Given below: maximum atomic spin moment and mean nearest-neighbour distance of 11 films with (111) faces. All values were calculated with PBEsol, using Quantum ESPRESSO.

| crystal | crystal structure | film | max. spin moment of an atom (μB) | mean nearest-neighbour distance (Å) |
|---|---|---|---|---|
| Mn3Ge(111) | Cu3Au type | 4.1 Å | 0.9 | 2.3530 |
| Mo3S2O4(111) | – | 8 Å, S at the surface | 1.0 | 2.1609 |
| Mo3Se2O4(111) | – | 8 Å, Se at the surface | 1.0 | 2.1902 |
| V2Ni3Si4(111) | – | 9 Å, V at the surface | 1.1 | 2.3053 |
| MoO2(111) | – | 8 Å, O at the surface | 1.2 | 2.0962 |
| K2MoCl6(111) | Fm-3m | 5.6 Å | 1.3 | 2.5535 |
| Co(111) | fcc | 16.0 Å | 1.8 | 2.4189 |
| Fe(111) | bcc | 8.1 Å | 2.7 | 2.3506 |
| Mn2Ni3Pd3(111) | – | 8 Å, Pd at the surface | 3.4 | 2.4675 |
| MnNi3(111) | – | 8 Å, Ni at the surface | 3.4 | 2.4457 |
| CrAu3(111) | Cu3Au type | 9.3 Å | 3.8 | 2.8230 |

- The largest maximum atomic spin moment belongs to CrAu3(111), at 3.8 μB. The smallest belongs to Mn3Ge(111), at 0.9 μB.
- In most cases, the crystal with the larger maximum atomic spin moment also has the larger mean nearest-neighbour distance.
- This does not hold for MoO2(111) and Mn3Ge(111). The maximum atomic spin moment of MoO2(111), 1.2 μB, exceeds the 0.9 μB of Mn3Ge(111), but the mean nearest-neighbour distance of MoO2(111) is smaller: 2.0962 Å against 2.3530 Å.
- Mean maximum atomic spin moment: 1.1 μB for the 4 crystals that contain molybdenum, 2.4 μB for the rest.